Computed surface energy, maximum atomic spin moment and mean nearest-neighbour distance for films that contain manganese

Each row of the table is one of 9 films that contain manganese, and the columns give the surface energy, maximum atomic spin moment and mean nearest-neighbour distance. These values were obtained by calculation with LDA in Quantum ESPRESSO.

```
crystal         crystal structure   film  surface energy (J/m²)  max. spin moment of an atom (μB)  mean nearest-neighbour distance (Å)
MnCo2Si(110)              Heusler  5.8 Å                  2.581                              2.95                                2.326
MnCdTe2(11-20)              P-3m1  4.1 Å                  0.254                              4.21                                2.794
Mn3SeS2(010)                 Immm  4.9 Å                  0.464                              3.45                                2.381
MnW3(0001)                   R-3m  3.6 Å                  3.533                              0.78                                2.335
MnCrGe2(110)              Heusler  4.1 Å                  1.209                              2.38                                2.529
MnBi(11-20)             NiAs type  6.2 Å                  1.090                              3.54                                2.742
MnGe(001)                   P2_13  4.6 Å                  1.835                              2.45                                2.354
MnGa(110)                  P4/mmm  9.4 Å                  1.893                              2.51                                2.531
TiMnCo2(110)              Heusler  6.0 Å                  2.626                              2.99                                2.379
```

The largest maximum atomic spin moment belongs to MnCdTe2(11-20) (4.21 μB), the smallest to MnW3(0001) (0.78 μB). In this table, maximum atomic spin moment and surface energy tend to pull against each other, with a larger maximum atomic spin moment in most cases pairing with a lower surface energy. Not every pair follows this rule. TiMnCo2(110) has a larger maximum atomic spin moment than MnCrGe2(110) (2.99 μB against 2.38 μB), yet its surface energy is higher: 2.626 J/m² against 1.209 J/m². We can also point to MnCo2Si(110) and MnGe(001) as an exception. The values of maximum atomic spin moment are 2.95 μB and 2.45 μB, so MnCo2Si(110) has the larger maximum atomic spin moment. Its surface energy, though, is higher than that of MnGe(001), with 2.581 J/m² against 1.835 J/m².